## Crystals that contain aluminium and their mean nearest-neighbour distance, elastic constant C12 and shear modulus

UPET was used with PET-OMat-S for all entries. The table holds mean nearest-neighbour distance, elastic constant C12 and shear modulus. It covers 13 crystals that contain aluminium.

```
crystal              mean nearest-neighbour distance (Å)  C12 (GPa)  shear modulus (GPa)
Al3CoRh4 (P3m1)                                    2.538      99.80                   88
TiTaAl2 (I4/mmm)                                   2.836     129.93                   71
Al4Co2NiPt (P4/mmm)                                2.508     106.19                   68
La2AlRuO6 (R-3)                                    2.031     157.31                   63
AlIn5N6 (P31m)                                     2.063      96.57                   63
Al2GaP3 (I-4m2)                                    2.383      28.86                   48
Al5AsP4 (R3m)                                      2.392      49.32                   45
Al4Ni2AgRu (P4/mmm)                                2.577      70.02                   44
Al3AsP2 (I-4m2)                                    2.406      30.47                   44
Al3In4As4P3 (R3m)                                  2.491      37.80                   33
Gd2AlCo2As (P4mm)                                  2.596      10.58                   33
Al4Sb3As (R3m)                                     2.613      32.72                   30
LiAlS2 (R3m)                                       2.242      34.41                   20
```

Among these crystals, Al3CoRh4 has the highest shear modulus. LiAlS2 has the lowest one. The elastic constant C12 tends to follow the shear modulus. Crystals whose shear modulus is higher mostly have an elastic constant C12 that is higher. Not every pair fits. Al2GaP3 has the higher shear modulus, 48 GPa compared with 33 GPa for Al3In4As4P3. Its elastic constant C12, 28.86 GPa, is lower than the 37.80 GPa of Al3In4As4P3. Al3CoRh4 and La2AlRuO6 break the tendency too. Al3CoRh4 has the higher shear modulus, with 88 GPa against 63 GPa. Yet its elastic constant C12 is lower. It is 99.80 GPa, against 157.31 GPa for La2AlRuO6. The mean shear modulus is 37 GPa for the 5 crystals that contain arsenic. It is 58 GPa for the remaining ones.